### Calculated volume per atom, density and bulk modulus for crystals that contain indium

The table lists the volume per atom, density and bulk modulus of 12 crystals that contain indium, calculated with PBE in the unnamed plane-wave code. The mean atomic mass is not a calculated result. It follows directly from the chemical formula.

```
crystal                volume per atom (Å³)  density (g/cm³)  bulk modulus (GPa)  mean atomic mass (u)
Ga3InO6 (R3)                         10.792            6.462              179.29                    42
Sc5In2N7 (C2/m)                      11.922            5.496              186.49                    39
Sc4In3N7 (C2/m)                      12.158            6.071              180.06                    44
Li2In (Cmcm)                         18.782            3.793               28.77                    43
In2PN (P-4m2)                        20.832            5.473               81.35                    69
GaIn2As2N (Imm2)                     22.370            5.731               65.10                    77
InAgS2 (I-42d)                       25.249            4.715               52.29                    72
In3AsP2 (I-4m2)                      27.466            4.850               54.62                    80
GaInSbAs (I2_12_12_1)                29.724            5.324               46.16                    95
AlGa2InSb3As (Cm)                    30.014            4.989               45.40                    90
GaIn3Sb2As2 (Fmm2)                   31.324            5.351               43.85                   101
InSb (zinc blende)                   36.522            5.378               36.70                   118
```

There is a general tendency for the volume per atom to be larger where the mean atomic mass is higher. Compare Ga3InO6 (mean atomic mass 42 u, volume per atom 10.792 Å³) with Sc5In2N7 (mean atomic mass 39 u, volume per atom 11.922 Å³). The mean atomic mass is higher for Ga3InO6, but the volume per atom is smaller, contrary to the tendency. Of the crystals listed, InSb has the largest volume per atom, 36.522 Å³, and Ga3InO6 has the smallest, 10.792 Å³.